The table covers 13 crystals of space group C222. Its columns give the shear modulus, volume per atom, bulk modulus and density, as calculated with MACE-MPA-0+D3(BJ) in MACE 0.3.16.

| crystal | shear modulus (GPa) | volume per atom (Å³) | bulk modulus (GPa) | density (g/cm³) |
|---|---|---|---|---|
| W2MoSi6 | 201.92 | 13.104 | 322.76 | 8.90 |
| Zr2HfSnO8 | 31.93 | 14.409 | 158.96 | 5.84 |
| Zr2HfSiO8 | 48.44 | 12.893 | 183.35 | 5.55 |
| Zr2HfTiO8 | 39.45 | 13.800 | 165.57 | 5.38 |
| AlGa5Sb6 | 25.81 | 28.730 | 55.58 | 5.33 |
| AlGa3In2As6 | 26.48 | 24.759 | 65.23 | 5.12 |
| Zn3SeS2 | 34.09 | 18.663 | 77.03 | 5.03 |
| AlGa5As6 | 36.45 | 22.839 | 76.11 | 5.00 |
| Al2Ga3InAs6 | 30.92 | 23.758 | 72.64 | 4.82 |
| Zr3GeO8 | 39.55 | 13.701 | 161.02 | 4.79 |
| Al2InAs3 | 28.51 | 24.490 | 75.97 | 4.45 |
| Al6Sb4AsP | 28.23 | 26.063 | 68.71 | 4.01 |
| AlGaInP3 | 39.19 | 22.045 | 87.26 | 3.82 |

Of the crystals in the table, AlGa5Sb6 has the largest volume per atom, at 28.730 Å³. Zr2HfSiO8 has the smallest, at 12.893 Å³. Most crystals with a larger volume per atom show a lower bulk modulus.

W2MoSi6 and Zr2HfSiO8 are an exception. W2MoSi6 has the larger volume per atom (13.104 Å³ against 12.893 Å³). Yet its bulk modulus is higher, at 322.76 GPa against 183.35 GPa. W2MoSi6 and Zr2HfSiO8 have nearly the same volume per atom, 13.104 Å³ and 12.893 Å³. Their bulk modulus differs clearly, at 322.76 GPa and 183.35 GPa.